Effective electron mass, band gap, mean nearest-neighbour distance and density of crystals that contain iodine

The effective electron mass, band gap, mean nearest-neighbour distance and density were calculated for 7 crystals that contain iodine. The method is PBE+D3(BJ). The program is VASP.

```
crystal,structure,electron mass (mₑ),band gap (eV),mean nearest-neighbour distance (Å),density (g/cm³)
CuTe2I,P2_1/c,0.50,0.70,2.571,6.28
HfAsI,P3m1,0.47,1.20,2.735,7.72
HgIBr,P-4m2,0.19,0.86,2.754,6.16
CdHg3I8,P-42m,0.20,1.23,2.828,5.95
CdI2,R3m,0.78,2.23,3.001,5.72
BiI3,P-3,0.52,2.39,3.089,5.41
HgPbI4,R-3m,0.46,1.17,3.140,6.54
```

The largest value of the band gap is 2.39 eV, for BiI3. The smallest is 0.70 eV, for CuTe2I. The density and the band gap tend to move in opposite directions. A higher density mostly goes with a smaller band gap. The tendency does not hold for HfAsI and CuTe2I. The density of HfAsI is higher (7.72 g/cm³, against 6.28 g/cm³ for CuTe2I). Its band gap is larger (1.20 eV, against 0.70 eV). The band gaps here use PBE+D3(BJ). They are usually smaller than measured values.